This table holds minimum direct gap and density of 15 crystals that contain cadmium. Each value is an r2SCAN+D3(BJ)-ATM result from the unnamed code.

```
crystal             minimum direct gap (eV)  density (g/cm³)
BaCd2As2 (P-3m1)                      0.771             6.23
AlInCdO4 (R3m)                        1.672             6.21
Zn3CdO4 (P3m1)                        0.587             6.08
ZnCdTeSe (Pmm2)                       1.049             5.65
Cd4TeSe3 (P3m1)                       0.586             5.63
ZnCdSe2 (R3m)                         1.229             5.49
CdSe (P4_2/mnm)                       1.237             5.31
MgCdO2 (I-42d)                        1.688             5.10
Cd4SeS3 (P3m1)                        1.248             5.00
Mg3CdSiSnO8 (R3m)                     2.656             4.97
MgCdTe2 (I-42d)                       2.163             4.79
Mg3CdTe4 (P-4m2)                      2.506             4.29
CaMg2ZnCd2Se6 (Cm)                    2.078             4.29
CdCl2 (R-3m)                          4.372             4.05
Y2CdS4 (spinel)                       1.567             3.95
```

Of all entries, BaCd2As2 shows the highest density (6.23 g/cm³) and Y2CdS4 the lowest (3.95 g/cm³). As a rule, where the density is higher, the minimum direct gap is smaller. The tendency does not always hold. For Mg3CdSiSnO8, the density is higher than for Y2CdS4 (4.97 g/cm³ against 3.95 g/cm³), and still its minimum direct gap is larger (2.656 eV against 1.567 eV). Of the crystals listed, 5 contain magnesium. For them the density averages 4.69 g/cm³. The remaining crystals average 5.36 g/cm³.